**Crystals of space group Pmc2_1 that contain antimony and their density, volume per atom, lattice parameter b and lattice parameter c**

Here we collect 7 crystals of space group Pmc2_1 that contain antimony. For each one the table gives the density, volume per atom, lattice parameter b and lattice parameter c, calculated with r2SCAN using the unnamed code.

\begin{tabular}{lrrrr}
\hline
crystal & density (g/cm³) & volume per atom (Å³) & b (Å) & c (Å) \\
\hline
GaInSbN & 6.267 & 21.22 & 6.895 & 6.1869 \\
Ga2SbP & 5.007 & 24.22 & 7.068 & 6.7245 \\
Ga2SbAs & 5.434 & 25.68 & 7.197 & 6.8563 \\
GaInSbAs & 5.527 & 28.63 & 7.489 & 7.1368 \\
Na2SrCdSb2 & 4.582 & 29.57 & 9.136 & 8.1064 \\
K2SrCdSb2 & 4.262 & 33.88 & 9.902 & 8.2621 \\
BaNa2CdSb2 & 4.747 & 31.44 & 9.093 & 8.4500 \\
\hline
\end{tabular}

GaInSbN comes out on top in density, at 6.267 g/cm³, while K2SrCdSb2 sits at the bottom with 4.262 g/cm³. On the whole, a higher density goes with a smaller lattice parameter b in this table. Expect some exceptions. Compare GaInSbAs with Ga2SbP: GaInSbAs has a higher density (5.527 g/cm³ versus 5.007 g/cm³), and still its lattice parameter b of 7.489 Å is larger than the 7.068 Å of Ga2SbP. Averaged over the 3 crystals that contain cadmium, the density is 4.530 g/cm³, compared with 5.559 g/cm³ for the rest.